Table of crystals that contain palladium with their shear modulus, formation energy, volume per atom and bulk modulus

Below you'll find shear modulus, formation energy, volume per atom and bulk modulus for 11 crystals that contain palladium. These are calculated values (PET-OMat-S, run in UPET 0.3.1).

| crystal | shear modulus (GPa) | formation energy (eV/atom) | volume per atom (Å³) | bulk modulus (GPa) |
|---|---|---|---|---|
| NiPd3Pt2Si3 (Amm2) | 31.18 | −0.6598 | 14.011 | 176 |
| LaPd3Pt2 (P6/mmm) | 48.48 | −0.6380 | 18.911 | 139 |
| NbPd2MoSi2 (Pmn2_1) | 78.21 | −0.5494 | 14.884 | 194 |
| In2AuPd2 (P3m1) | 21.66 | −0.4034 | 20.037 | 93 |
| Pd6Te5Se (R32) | 16.81 | −0.3458 | 21.500 | 93 |
| Fe5CoPd3Rh (P4mm) | 61.23 | −0.0347 | 13.252 | 152 |
| Fe3Co2Ni6Pd (Pm) | 76.88 | −0.0244 | 11.445 | 173 |
| NiPd2Pt (Pmm2) | 54.80 | −0.0241 | 14.359 | 185 |
| FePd9 (P-6m2) | 40.40 | −0.0059 | 15.084 | 157 |
| Fe3CoNiPd (Cm) | 60.02 | 0.0025 | 12.154 | 154 |
| Ni3Pd2PtRu2 (Pmm2) | 83.14 | 0.1688 | 13.350 | 206 |

Broadly, the crystals with a higher bulk modulus are the ones with a higher shear modulus, though there are exceptions. It doesn't hold for NiPd3Pt2Si3 and Fe5CoPd3Rh. With 176 GPa against 152 GPa, NiPd3Pt2Si3 has the higher bulk modulus of the two, yet its shear modulus (31.18 GPa) is lower than that of Fe5CoPd3Rh (61.23 GPa).